For 11 crystals of two elements, the density of states near the Fermi level, Fermi velocity and mean nearest-neighbour distance were calculated with rev-vdW-DF2. The calculations were performed with Quantum ESPRESSO, and the results are collected in the table.

```
crystal,structure,DOS within 0.2 eV of the Fermi level (states/eV per atom),mean Fermi velocity (×10⁵ m/s),mean nearest-neighbour distance (Å)
RuS2,CdI2 type,1.33,2.274,2.371
HgI,CsCl type,0.34,8.508,3.411
WN,WC type,0.52,7.046,2.196
HS,rock salt,0.47,8.630,2.128
TaSe2,CdI2 type,0.52,5.240,2.603
HgI,zinc blende,0.83,3.593,3.120
NbTe2,CdI2 type,0.68,4.315,2.810
HS,wurtzite,0.47,6.161,1.363
PdSe2,CdI2 type,0.42,5.639,2.544
NiSe,NiAs type,0.64,4.078,2.490
Al2Au,antifluorite,0.31,10.890,2.619
```

The density of states near the Fermi level is highest for RuS2 (1.33 states/eV per atom) and lowest for Al2Au (0.31 states/eV per atom). In general, a higher Fermi velocity is accompanied by a lower density of states near the Fermi level. Counter to this tendency, the density of states near the Fermi level of WN (0.52 states/eV per atom) is higher than that of PdSe2 (0.42 states/eV per atom), even though the Fermi velocity of WN is higher (7.046 ×10⁵ m/s vs 5.639 ×10⁵ m/s).